The table below lists the band gaps of 11 crystals that contain selenium, calculated with PBE+D3(BJ) in GPAW. Prior to these calculations, all structures had been relaxed using PBEsol. The mean atomic mass is derived from the formula alone and does not come from the calculations.

```
crystal         structure  band gap (eV)  mean atomic mass (u)
CuSbSe2              R-3m            0.0                  85.8
In2Ag2Te3Se            Pm            0.0                 113.4
Hg2SeS             Pmn2_1            0.0                 128.1
CdHgSeS              P3m1            0.0                 106.0
MgCdSe2              P3m1            1.4                  73.7
Bi3Se4Br             C2/m            1.0                 127.8
Mg4Te2SeS            Amm2            1.8                  57.9
SrSe            rock salt            2.2                  83.3
Mg6TeSeS4              P3            2.6                  40.1
Zn2Cd2Hg2Se3S3         Pc            0.3                  90.8
Cd2SeS               P3m1            0.8                  84.0
```

For the 3 entries that contain magnesium, the band gap averages 1.9 eV. The remaining entries average 0.5 eV. There is a general tendency for the mean atomic mass to be lower in crystals whose band gap is larger. Bi3Se4Br and CuSbSe2 run against this tendency. Bi3Se4Br has the larger band gap of the two (1.0 eV against 0.0 eV), yet its mean atomic mass is higher (127.8 u against 85.8 u).